### A comparison of point defects in crystals that contain silicon by change in volume per atom and distance to the site's neighbours

The table below lists the change in volume per atom and distance to the site's neighbours of 14 point defects in crystals that contain silicon, all of which I calculated with GFN1-xTB in tblite 0.8.0.

| crystal | crystal structure | defect | change in volume (%) | mean distance to neighbours (Å) |
|---|---|---|---|---|
| SiGe4Sn | P2_1 | As-doped, cell of 36 atoms | -0.7 | 2.583 |
| Si3Ge | Amm2 | Al-doped, +0.75% biaxial strain in the (11-20) plane, cell of 32 atoms | 0.3 | 2.445 |
| SiGeSn | P3m1 | 25% As | -0.1 | 2.501 |
| SiGe7 | P-43m | C-doped, cell of 64 atoms | -1.5 | 2.179 |
| Co3RhSi4 | R3 | Ir-doped, +1.6% biaxial strain in the (0001) plane, cell of 32 atoms | 0.2 | 2.662 |
| SiGe2Sn3 | P3m1 | 12.5% P | -0.3 | 2.598 |
| Si3Ge2 | C2/m | 5.56% B | -3.2 | 2.151 |
| Si5Ge3 | Cmm2 | 5% Ga | 0.8 | 2.530 |
| Si | R-3m | Ge-doped, +1% biaxial strain in the (111) plane, cell of 32 atoms | 0.2 | 2.470 |
| SiC | wurtzite | 12.5% Sb, −0.75% biaxial strain in the (0001) plane | 3.0 | 2.183 |
| Si3Ge5Sn2 | Imm2 | Al-doped, cell of 30 atoms | 0.4 | 2.455 |
| Si3Sn | R3 | As-doped, cell of 24 atoms | -1.1 | 2.573 |
| SiGe | Cm | Al-doped, cell of 32 atoms | 0.6 | 2.515 |
| SiSn7 | P-43m | P-doped, cell of 32 atoms | -0.2 | 2.609 |

As far as this table shows, the change in volume per atom does not follow the distance to the site's neighbours in any obvious way.